### Crystals of three elements: Poisson's ratio, density and bulk modulus

The table below lists the Poisson's ratio, density and bulk modulus of 15 crystals of three elements, all calculated with PET-MAD-S 1.6 in UPET.

| crystal | structure | Poisson's ratio | density (g/cm³) | bulk modulus (GPa) |
|---|---|---|---|---|
| Ru3Mo3P2 | Pm | 0.32 | 9.507 | 245.68 |
| AlIr2W | P4/mmm | 0.24 | 17.349 | 235.91 |
| YInN2 | R-3m | 0.30 | 7.129 | 185.01 |
| ScNbMo2 | P2/m | 0.32 | 7.890 | 153.79 |
| Sn5PbC6 | P3m1 | 0.23 | 7.342 | 120.39 |
| HfPdGe2 | P4/mmm | 0.35 | 10.894 | 111.70 |
| BaCuF3 | cubic perovskite | 0.41 | 5.711 | 73.78 |
| KTaSe3 | cubic perovskite | 0.29 | 5.786 | 72.07 |
| CaAu2Sn2 | C2/m | 0.39 | 9.103 | 68.76 |
| Al2SbP | P-4m2 | 0.26 | 3.471 | 62.83 |
| Al4Bi3As | P-4m2 | 0.25 | 5.644 | 49.34 |
| Cd5TeSe4 | I-4m2 | 0.35 | 5.554 | 45.30 |
| Na2AuSn | F-43m | 0.31 | 7.116 | 44.61 |
| CaP2C | R-3m | 0.41 | 1.768 | 33.65 |
| In2SnF6 | Fm-3m | 0.36 | 4.728 | 25.29 |

As a rough guide, the crystals whose bulk modulus is higher are mostly also the ones whose density is higher. The tendency does not hold for YInN2 and HfPdGe2. Although YInN2 has a higher bulk modulus (185.01 GPa against 111.70 GPa), its density (7.129 g/cm³) is lower than that of HfPdGe2 (10.894 g/cm³). Another pair that does not fit is Al2SbP and Na2AuSn. Although Al2SbP has the higher bulk modulus, at 62.83 GPa versus 44.61 GPa, its density is lower: 3.471 g/cm³ against 7.116 g/cm³ for Na2AuSn. The density ranges from 1.768 g/cm³ for CaP2C up to 17.349 g/cm³ for AlIr2W.